Data brief: longitudinal speed of sound, minimum optical phonon frequency, band gap and volume per atom of crystals that contain sulfur

This brief covers 9 crystals that contain sulfur. Their longitudinal speed of sound, minimum optical phonon frequency, band gap and volume per atom were calculated with PBEsol, run in the unnamed plane-wave code.

```
crystal       structure  longitudinal speed of sound (km/s)  min. optical phonon at Γ (cm⁻¹)  band gap (eV)  volume per atom (Å³)
CdSn5S6            C2/m                               4.173                            35.51            0.0                 23.17
Hg6Se5S              R3                               2.971                            20.70            0.0                 28.24
Hg4Se3S            P3m1                               3.004                            19.52            0.0                 27.96
Zn3TeS2            P3m1                               4.628                            44.19            0.2                 21.96
BaZrS3             Pnma                               4.612                            50.67            0.6                 23.53
CuAg2PS4            I-4                               4.534                            18.44            1.1                 19.26
MgCu2SiSe2S2       Fmm2                               5.135                            59.57            1.2                 19.81
Cu2B2SeS3            C2                               6.632                            86.13            1.5                 14.40
Mg3Zn3Se2S4        P3m1                               5.126                            32.09            1.7                 21.95
```

Cu2B2SeS3 has the highest longitudinal speed of sound (6.632 km/s), while Hg6Se5S has the lowest longitudinal speed of sound (2.971 km/s). As a tendency, a higher longitudinal speed of sound goes with a larger band gap. Zn3TeS2 and CuAg2PS4 run against this: Zn3TeS2 has the higher longitudinal speed of sound (4.628 km/s against 4.534 km/s), yet its band gap is smaller, 0.2 eV against 1.1 eV.